**Films with (11-20) faces that contain chlorine, calculated ionisation energy, minimum direct gap and electron affinity**

This table holds calculated ionisation energy, minimum direct gap and electron affinity of 10 films with (11-20) faces that contain chlorine. Method: PBEsol, program: GPAW.

| crystal | crystal structure | film | ionisation energy (eV) | minimum direct gap (eV) | electron affinity (eV) |
|---|---|---|---|---|---|
| Li2BrCl(11-20) | P3m1 | 12.0 Å | 7.178 | 5.172 | 2.0 |
| LiAgCl2(11-20) | R-3m | 3.7 Å | 7.135 | 3.996 | 3.2 |
| Na3YCl6(11-20) | R-3 | 14.1 Å | 7.025 | 4.551 | 2.5 |
| Mg2BrCl3(11-20) | P-6m2 | 6.5 Å | 6.679 | 3.082 | 3.6 |
| NaAgBrCl(11-20) | R3m | 4.1 Å | 5.830 | 2.690 | 3.1 |
| Cd2PCl(11-20) | R3m | 4.3 Å | 5.742 | 2.427 | 3.7 |
| LiCuBrCl(11-20) | P3m1 | 7.8 Å | 5.306 | 2.391 | 2.9 |
| Na4H2BrCl(11-20) | – | 7 Å, Br at the surface | 5.003 | 3.369 | 1.7 |
| Na4H2ClF(11-20) | – | 7 Å, F at the surface | 3.970 | 2.917 | 1.1 |
| Li4PCl(11-20) | R-3m | 4.2 Å | 3.855 | 1.651 | 2.2 |

Of all crystals here, Li2BrCl(11-20) has the highest ionisation energy and Li4PCl(11-20) the lowest. A higher ionisation energy is mostly found in crystals whose minimum direct gap is larger. Compare Na4H2BrCl(11-20) and NaAgBrCl(11-20): the minimum direct gap is larger for Na4H2BrCl(11-20) (3.369 eV, against 2.690 eV), but the ionisation energy is lower (5.003 eV, against 5.830 eV).